# Calculated mean nearest-neighbour distance and density for a set of crystals of space group Pm that contain carbon

The table below lists the mean nearest-neighbour distance and density of 9 crystals of space group Pm that contain carbon. All values were calculated with PBE in GPAW. Calculations of this kind do not establish whether all of these crystals can be synthesized, and some of them exist only as theoretical structures.

| crystal | mean nearest-neighbour distance (Å) | density (g/cm³) |
|---|---|---|
| Si3Ge5C4 | 1.9490 | 4.5 |
| Si3Sn5C4 | 2.0466 | 5.3 |
| Ta2NbV2CrC4 | 2.0758 | 9.5 |
| Si3Pb5C4 | 2.0842 | 7.0 |
| TiTaVWC2 | 2.1035 | 10.7 |
| HfTa2NbV2C4 | 2.1463 | 10.5 |
| Ta3VMo2C6 | 2.1499 | 11.2 |
| Si6GeC | 2.1642 | 2.9 |
| Si3Sn4C | 2.3095 | 5.3 |

In the present set, the density offers no clear indication of the mean nearest-neighbour distance. For the crystals Si3Ge5C4 1.9490 Å, Si3Sn5C4 2.0466 Å, Si3Pb5C4 2.0842 Å, related by substitution of one element down a group of the periodic table, each step brings an increase in the mean nearest-neighbour distance. Among the crystals in the table, Si3Sn4C has the largest mean nearest-neighbour distance, at 2.3095 Å, and Si3Ge5C4 has the smallest mean nearest-neighbour distance, at 1.9490 Å.